Table of density, formation energy and mean nearest-neighbour distance for crystals that contain zinc

SevenNet-0 calculations in SevenNet give the density, formation energy and mean nearest-neighbour distance of the 14 crystals that contain zinc listed here. The mean atomic mass is not a calculated result but follows from the formula.

| crystal | structure | density (g/cm³) | formation energy (eV/atom) | mean atomic mass (u) | mean nearest-neighbour distance (Å) |
|---|---|---|---|---|---|
| RbZn2BCl2O3 | R32 | 2.83 | −1.896 | 38 | 1.9335 |
| Zn2Ga2CdGeO8 | Cm | 5.92 | −1.526 | 42 | 1.9681 |
| MgZn3O4 | Cm | 4.78 | −1.773 | 36 | 1.9957 |
| ZnPt3O6 | Cmmm | 10.59 | −0.710 | 75 | 2.0361 |
| SrZnSn2O6 | P4/mmm | 5.99 | −1.549 | 49 | 2.1932 |
| ZnAsS | Pnma | 4.24 | −0.365 | 57 | 2.3812 |
| Zn2SeS | P3m1 | 4.58 | −0.752 | 60 | 2.3946 |
| ZnAg2SnS4 | I-4 | 4.62 | −0.394 | 66 | 2.4299 |
| Zn2TeS | Cm | 4.88 | −0.585 | 73 | 2.4494 |
| Zn4P2S | P4/mmm | 4.56 | −0.035 | 51 | 2.4851 |
| BaZnPF | P4/nmm | 4.95 | −1.880 | 63 | 2.5939 |
| ScZn2Ge2 | I4/mmm | 6.07 | −0.265 | 64 | 2.5982 |
| Zn4Sb2S | P4/mmm | 5.46 | 0.018 | 77 | 2.7114 |
| Li3ZnSn | R3m | 4.00 | −0.327 | 41 | 2.7451 |

Of all entries, Li3ZnSn has the largest mean nearest-neighbour distance (2.7451 Å) and RbZn2BCl2O3 the smallest (1.9335 Å). A higher formation energy tends to go with a larger mean nearest-neighbour distance. Compare ZnPt3O6 with BaZnPF: formation energy −0.710 eV/atom against −1.880 eV/atom, mean nearest-neighbour distance 2.0361 Å against 2.5939 Å. The formation energy of ZnPt3O6 is higher, and still its mean nearest-neighbour distance is smaller.